# Distance to the site's neighbours and change in volume per atom for a set of point defects in crystals that contain silicon

The table lists the distance to the site's neighbours and change in volume per atom of 15 point defects in crystals that contain silicon, calculated with LDA in GPAW 26.7.0.

| crystal | crystal structure | defect | mean distance to neighbours (Å) | change in volume (%) |
|---|---|---|---|---|
| W2MoSi6 | C222 | V-doped, cell of 36 atoms | 2.561 | -0.5 |
| NiSi2 | fluorite | Co-doped, cell of 24 atoms | 2.286 | -1.1 |
| Si11Ge | P3m1 | Co-doped, cell of 36 atoms | 2.190 | -1.2 |
| Si2GeSn | Pmma | 25% As | 2.560 | -2.1 |
| NiSi | Pmmn | 25% Al | 2.378 | 1.4 |
| SiGe2 | Pmn2_1 | Ga-doped, cell of 24 atoms | 2.400 | 0.1 |
| Si7Sn | P-4m2 | 7.14% Ga | 2.395 | 0.9 |
| SiGe4Sn3 | P-43m | Sb-doped, cell of 32 atoms | 2.649 | 0.7 |
| Si3Ge3Sn2 | P3m1 | Mn-doped, cell of 32 atoms | 2.380 | -0.3 |
| Si2Ge3Sn | P3m1 | 25% B | 2.226 | -6.5 |
| Si5Sn | Imm2 | 20% Al | 2.462 | 3.7 |
| SiGe9 | R3m | Ga-doped, cell of 30 atoms | 2.414 | 0.0 |
| SiC | R-3m | Ga-doped, cell of 28 atoms | 2.029 | 1.0 |
| Si3N4 | I-43d | O-doped, cell of 28 atoms | 1.811 | 0.6 |
| SiGe | Cm | Ga-doped, cell of 36 atoms | 2.390 | 0.4 |

The change in volume per atom ranges from -6.5 % for Si2Ge3Sn with 25% B to 3.7 % for Si5Sn with 20% Al. The change in volume per atom and the distance to the site's neighbours show no clear relation in this table. Averaged over the 8 crystals that contain germanium, the change in volume per atom is -1.1 %, against 0.9 % for the rest.